Results: minimum direct gap, formation energy and density of crystals that contain lanthanum

This section reports the minimum direct gap, formation energy and density of 7 crystals that contain lanthanum. The values were calculated with SIESTA, using vdW-DF.

\begin{tabular}{lrrrr}
\hline
crystal & structure & minimum direct gap (eV) & formation energy (eV/atom) & density (g/cm³) \\
\hline
LaSO & Cmce & 2.022 & -2.91 & 5.0 \\
LaScO3 & I4/mcm & 3.405 & -3.77 & 5.6 \\
LaAuS2 & Pnnm & 1.924 & -1.57 & 6.1 \\
LaAlO3 & I4/mcm & 3.753 & -3.54 & 6.2 \\
LaAuSe2 & Pnnm & 1.899 & -1.32 & 6.7 \\
LaGaO3 & I4/mcm & 2.996 & -2.82 & 6.7 \\
LaLuO3 & I4/mcm & 2.647 & -3.62 & 7.8 \\
\hline
\end{tabular}

The lowest formation energy was calculated for LaScO3, -3.77 eV/atom, whereas LaAuSe2 reaches the highest formation energy in the set, -1.32 eV/atom. The minimum direct gaps roughly run against the formation energies, with the smaller minimum direct gaps found mostly among the crystals of higher formation energy. This does not hold for LaAlO3 compared with LaScO3. With a higher formation energy, -3.54 eV/atom versus -3.77 eV/atom, LaAlO3 nonetheless has a larger minimum direct gap, 3.753 eV versus 3.405 eV.